## Calculated formation energy and minimum direct gap of crystals of space group R-3m

The 10 crystals of space group R-3m below are listed with their formation energy and minimum direct gap, computed by PBEsol in Quantum ESPRESSO 7.5.

| crystal | formation energy (eV/atom) | minimum direct gap (eV) |
|---|---|---|
| Sr2BBrN2 | -1.4978 | 2.9 |
| KLaO2 | -2.7005 | 3.8 |
| NaLaS2 | -1.8736 | 2.9 |
| CdPbSe2 | -0.5004 | 0.7 |
| LiAu3O2 | -0.4218 | 0.9 |
| BaGeF6 | -3.1618 | 5.9 |
| Pb7Se3S4 | -0.5519 | 0.2 |
| Zr3TiO8 | -3.3253 | 2.1 |
| Y4InN5 | -1.4828 | 1.1 |
| Y4AlN5 | -1.6639 | 0.9 |

- A higher formation energy mostly goes with a smaller minimum direct gap in these crystals.
- An exception is KLaO2: its formation energy is higher than that of Zr3TiO8 (-2.7005 eV/atom against -3.3253 eV/atom), yet its minimum direct gap is larger (3.8 eV against 2.1 eV).
- The tendency also fails for LiAu3O2 relative to Pb7Se3S4. With a higher formation energy (-0.4218 eV/atom against -0.5519 eV/atom), LiAu3O2 has a minimum direct gap of 0.9 eV, which is larger than the 0.2 eV of Pb7Se3S4.
- The formation energy ranges from -3.3253 eV/atom for Zr3TiO8 to -0.4218 eV/atom for LiAu3O2.